## Comparison of crystals that contain gold by Fermi velocity and density of states near the Fermi level

We calculated the Fermi velocity and density of states near the Fermi level of 17 crystals that contain gold with TPSS in VASP and list the results below.

```
crystal    structure  mean Fermi velocity (×10⁵ m/s)  DOS within 0.2 eV of the Fermi level (states/eV per atom)
Au3Pb          Fm-3m                           10.50                                                       0.25
AuPt       CsCl type                            4.34                                                       0.78
AuPt            R-3m                            6.39                                                       0.60
InAu3          Fm-3m                           13.46                                                       0.28
AuPd            R-3m                            4.95                                                       0.68
Au3Si          Fm-3m                           11.62                                                       0.18
VAu3      Cu3Au type                            3.07                                                       0.85
TiAu       CsCl type                            2.98                                                       1.04
NiAu       CsCl type                            2.47                                                       1.28
LiGaAuPt       F-43m                           10.10                                                       0.33
AuPd       CsCl type                            4.30                                                       0.76
Li2AuSn        F-43m                           10.61                                                       0.25
NiAu2Sn      Heusler                            5.94                                                       0.59
BeAu       CsCl type                           13.27                                                       0.23
NiAu            R-3m                            3.04                                                       1.23
LiAuSn2        P-3m1                            9.76                                                       0.35
Au3Sn          Fm-3m                           10.88                                                       0.21
```

Crystals with a higher density of states near the Fermi level tend to have a lower Fermi velocity. One departure from this trend concerns InAu3 and Au3Sn. Although the density of states near the Fermi level of InAu3 is higher (0.28 states/eV per atom versus 0.21 states/eV per atom), its Fermi velocity is higher (13.46 ×10⁵ m/s versus 10.88 ×10⁵ m/s). The 3 crystals that contain nickel have a mean Fermi velocity of 3.82 ×10⁵ m/s, the others one of 8.30 ×10⁵ m/s.